Density, Fermi velocity and mean nearest-neighbour distance computed for elemental crystals

For 6 elemental crystals, the density, Fermi velocity and mean nearest-neighbour distance were calculated at the PW91 level using Quantum ESPRESSO. The results are collected in the following table.

```
crystal  structure  density (g/cm³)  mean Fermi velocity (×10⁵ m/s)  mean nearest-neighbour distance (Å)
Tc             fcc           11.191                           6.713                               2.7388
Mg             hcp            1.762                           9.981                               3.1660
Ag             hcp           10.095                          13.534                               2.9120
Ag             fcc           10.097                          13.975                               2.9274
Tc             bcc           11.098                           5.630                               2.6698
Ag             bcc           10.005                          13.723                               2.8544
```

As a rule, though not without exception, a crystal with a larger mean nearest-neighbour distance has a lower density. An exception: Ag (fcc) has a larger mean nearest-neighbour distance than Ag (bcc) (2.9274 Å and 2.8544 Å), but the density of Ag (fcc), 10.097 g/cm³, is higher than that of Ag (bcc), 10.005 g/cm³. Reading down the mean nearest-neighbour distance column, the largest value is that of Mg, 3.1660 Å, and the smallest value is that of Tc (bcc), 2.6698 Å.